Gathered in the table are 19 crystals that contain lead, together with their shear modulus and elastic constant C44 as calculated with MACE 0.3.16 using MACE-MPA-0.

```
crystal,structure,shear modulus (GPa),C44 (GPa)
Cs4SnPb3Br12,Im-3m,8,5
Li9Pb4,P6_3/mmc,11,8
La2MgPb,P6_3/mmc,12,14
Mg10CdPb,P-62m,15,15
ZrNbPb2O6,I4mm,28,16
Ca3In3CdPb,R-3m,11,17
CdPbS2,P4/mmm,25,20
Pb2SO,R-3m,9,20
Ba3PbO,Pm-3m,20,20
HfTiPb2O6,Fm-3m,42,24
SrSc2PbO6,P4/mmm,43,29
La3Pb,Cu3Au type,21,30
PbGeO3,R32,36,34
NbPbO3,cubic perovskite,47,35
LiPb2BiO6,R3,38,37
SiPbB2O6,R-3,66,44
Sr2GePbO6,P4/mmm,71,62
Sr2MgNb2PbO9,P-3m1,69,66
Si2PbC3,P3m1,89,70
```

On the whole, the shear modulus and the elastic constant C44 rise together: where the shear modulus is higher, the elastic constant C44 is usually higher too. One pair that goes against it is Mg10CdPb and Pb2SO. Although Mg10CdPb has the higher shear modulus, 15 GPa compared with 9 GPa, its elastic constant C44 of 15 GPa is lower than the 20 GPa of Pb2SO. Whether all of these crystals can be made is not something calculations of this kind can settle, and some of them exist only on paper.